Here 9 crystals of space group Amm2 that contain sulfur appear with their Debye temperature and lattice parameter b, each computed with PET-OMat-S using UPET.

| crystal | elastic Debye temperature (K) | b (Å) |
|---|---|---|
| Hg4TeSeS2 | 144.57 | 8.81 |
| Cd3HgTeSeS2 | 167.93 | 8.76 |
| Cd4TeSeS2 | 182.81 | 8.74 |
| Cd3CoSe3S | 204.64 | 8.47 |
| Ag2HgSnSe2S2 | 176.96 | 8.44 |
| Cd3CoSeS3 | 235.97 | 8.26 |
| Cd3CoS4 | 250.37 | 8.16 |
| Cd3NiS4 | 219.52 | 8.15 |
| Cu4Hg2GeSnS8 | 253.72 | 7.89 |

In most pairs of crystals, the one with the larger lattice parameter b has the lower Debye temperature. Cd4TeSeS2 and Ag2HgSnSe2S2 go against this tendency: Cd4TeSeS2 has the larger lattice parameter b (8.74 Å against 8.44 Å), yet its Debye temperature is higher (182.81 K against 176.96 K). The Debye temperature ranges from 144.57 K for Hg4TeSeS2 to 253.72 K for Cu4Hg2GeSnS8. The mean Debye temperature is 165.10 K for the 3 crystals that contain tellurium and 223.53 K for all others.